This step of the workflow collects the band gap and maximum zone-centre phonon frequency without LO shift of 11 crystals of three elements, each calculated with RPBE+D3 using GPAW.

| crystal | structure | band gap (eV) | max. phonon at Γ, no LO shift (cm⁻¹) |
|---|---|---|---|
| SiSnC2 | R3m | 0.975 | 797.6 |
| Al2PN | P3m1 | 0.000 | 639.5 |
| GaAlAs2 | P-4m2 | 1.057 | 367.6 |
| GaInP2 | R3m | 0.694 | 351.1 |
| Ga2SeS | P-3m1 | 1.116 | 337.4 |
| Li2LaAl | Heusler | 0.000 | 314.4 |
| Li2LaGa | Heusler | 0.000 | 307.9 |
| Li2LaIn | Heusler | 0.000 | 299.4 |
| MgHgI4 | P-4m2 | 1.877 | 296.7 |
| Li2LaCd | Heusler | 0.000 | 283.4 |
| In2SeS | P-3m1 | 0.524 | 267.1 |

Taken together, the 4 crystals in the table that contain lanthanum have a mean band gap of 0.000 eV. For the other crystals, the mean is 0.892 eV. In this table, the band gap and the maximum zone-centre phonon frequency without LO shift show no clear relation to each other.